The table below lists substitution energy and gap between filled and empty levels for 13 point defects in crystals that contain bromine. All values were calculated with r2SCAN in the unnamed code.

| crystal | crystal structure | defect | substitution energy (eV) | gap between filled and empty levels (eV) |
|---|---|---|---|---|
| PbSbS2Br | C2/m | P-doped, cell of 30 atoms | 1.79 | 0.000 |
| Ag3Br2Cl | P-3m1 | Mg-doped, cell of 24 atoms | -1.47 | 0.000 |
| YBi2BrO4 | P4/mmm | S-doped, cell of 32 atoms | 2.70 | 0.000 |
| CdSbS2Br | C2/m | Bi-doped, cell of 30 atoms | 1.76 | 0.000 |
| Th2BrN2Cl | P2_1/m | S-doped, cell of 24 atoms | 2.13 | 0.000 |
| K2Na3Br5 | I4/mmm | Sr-doped, cell of 50 atoms | 0.99 | 0.000 |
| Cs2SnI5Br | I4mm | Nb-doped, cell of 36 atoms | -1.00 | 0.027 |
| Cs3Sb2Br9 | P-3m1 | Sn-doped, cell of 28 atoms | -0.12 | 0.129 |
| Ac2BrClO2 | P4mm | Se-doped, cell of 24 atoms | 3.14 | 0.576 |
| NbBr2O | – | Sb-doped, sheet, cell of 32 atoms | 4.46 | 0.586 |
| CdBr2 | – | Ga-doped, sheet, cell of 36 atoms | 1.53 | 0.599 |
| K2BrClO6 | R3m | Se-doped, cell of 40 atoms | -1.68 | 0.682 |
| Li6BrClO2 | P4/mmm | Mn-doped, cell of 30 atoms | 2.85 | 0.991 |

The substitution energy does not follow the gap between filled and empty levels in any obvious way here. Among these crystals, Sb-doped NbBr2O has the highest substitution energy (4.46 eV) and Se-doped K2BrClO6 the lowest (-1.68 eV).

Defect energies are for neutral defects, with atoms exchanged with the pure elements.